Crystals that contain oxygen and their calculated band gaps

Below are the band gaps of 12 crystals that contain oxygen. They were calculated with LDA. The program was FLEUR. All structures had already been relaxed with r2SCAN+rVV10. This is a different method from the one used for the values. Mean atomic mass comes directly from the formula. The calculations do not produce it.

| crystal | band gap (eV) | mean atomic mass (u) |
|---|---|---|
| MoO3 (P2_1/m) | 1.90 | 35.99 |
| ZnSn3O4 (P4mm) | 1.08 | 60.69 |
| CdSnO2 (P4mm) | 0.36 | 65.78 |
| Sr3PbO4 (Amm2) | 1.82 | 66.76 |
| SnO (Pmn2_1) | 1.35 | 67.35 |
| SnO (rock salt) | 0.00 | 67.35 |
| HfSnO3 (R-3) | 2.16 | 69.04 |
| SrPbO2 (Pmc2_1) | 1.35 | 81.70 |
| CdPbO2 (P4/nmm) | 1.20 | 87.90 |
| PbO (zinc blende) | 0.33 | 111.60 |
| PbO (P4/nmm) | 1.17 | 111.60 |
| PbO (Pbcm) | 2.00 | 111.60 |

The band gap ranges from 0.00 eV for SnO (rock salt) to 2.16 eV for HfSnO3. Sorting these crystals by mean atomic mass gives no clear pattern in the band gap. The mean atomic mass is almost equal for Sr3PbO4 (66.76 u) and SnO (rock salt) (67.35 u). The band gap is not. It is 1.82 eV for Sr3PbO4 and 0.00 eV for SnO (rock salt).